Density and elastic constant C11 in a set of crystals that contain selenium

The table below lists the density and elastic constant C11 of 20 crystals that contain selenium, as calculated with LDA in GPAW 26.7.0. The mean atomic mass is obtained from the formula, not from the computational results.

| crystal | density (g/cm³) | mean atomic mass (u) | C11 (GPa) |
|---|---|---|---|
| NaLiSe (P4/nmm) | 3.208 | 36.3 | 74 |
| TiSiSe (P4/nmm) | 5.579 | 51.6 | 264 |
| Na3PSe4 (I-43m) | 3.853 | 52.0 | 46 |
| NaNbSeS (P-6m2) | 5.217 | 56.7 | 167 |
| Mg3ZnSe4 (P4/mmm) | 4.927 | 56.8 | 137 |
| LiGaSe2 (I-42d) | 4.361 | 58.7 | 58 |
| Cu3PSe4 (P-43m) | 5.683 | 67.2 | 101 |
| ZrSeS (P3m1) | 5.037 | 67.4 | 131 |
| Cu2Se (Pn-3m) | 5.213 | 68.7 | 68 |
| ZnGaInSe4 (I-4) | 5.610 | 80.8 | 67 |
| Cd2SeS (R3m) | 5.508 | 84.0 | 93 |
| Sn2SeS (P4/mmm) | 5.962 | 87.1 | 105 |
| SnSe (rock salt) | 6.471 | 98.8 | 160 |
| WMoSe4 (P-6m2) | 8.502 | 99.3 | 205 |
| NaAuSe (P6_3/mmc) | 7.689 | 99.6 | 124 |
| InTlSe2 (I4/mcm) | 7.680 | 119.3 | 55 |
| CdPb2Se3 (P-3m1) | 8.343 | 127.3 | 97 |
| Pb2SeS (P4/mmm) | 8.331 | 131.4 | 105 |
| SnPb2TeSe2 (I4/mmm) | 8.028 | 136.4 | 95 |
| HgSe (zinc blende) | 8.286 | 139.8 | 68 |

Knowing the elastic constant C11 of a crystal in the table gives little indication of its density. The elastic constant C11 ranges from 46 GPa for Na3PSe4 to 264 GPa for TiSiSe. Although the elastic constant C11 of ZnGaInSe4 (67 GPa) is close to that of HgSe (68 GPa), the two differ markedly in density, with 5.610 g/cm³ and 8.286 g/cm³.